### Notes on crystals of space group P4/nmm: lattice parameter a, shear modulus and elastic constant C13

Here are 8 crystals of space group P4/nmm. For each one we give the lattice parameter a, shear modulus and elastic constant C13, calculated with PBE in CP2K.

\begin{tabular}{lrrr}
\hline
crystal & a (Å) & shear modulus (GPa) & C13 (GPa) \\
\hline
NaSnSb & 5.54 & 3 & 18.25 \\
LaAgBiSb & 4.56 & 30 & 42.30 \\
LaHS & 4.06 & 42 & 53.62 \\
CdPtPb & 4.74 & 16 & 56.79 \\
ZrSiSe & 3.64 & 54 & 67.43 \\
WO3 & 5.32 & 92 & 81.57 \\
ZrSeO & 3.70 & 77 & 94.52 \\
WSiAs & 3.49 & 82 & 121.99 \\
\hline
\end{tabular}

Of all crystals here, WO3 has the highest shear modulus: 92 GPa. NaSnSb has the lowest shear modulus: 3 GPa. Compare the elastic constant C13 with the shear modulus. On the whole, a higher elastic constant C13 comes with a higher shear modulus. CdPtPb and LaAgBiSb break the pattern. CdPtPb has the higher elastic constant C13, at 56.79 GPa against 42.30 GPa. Its shear modulus, 16 GPa, is lower than the 30 GPa of LaAgBiSb.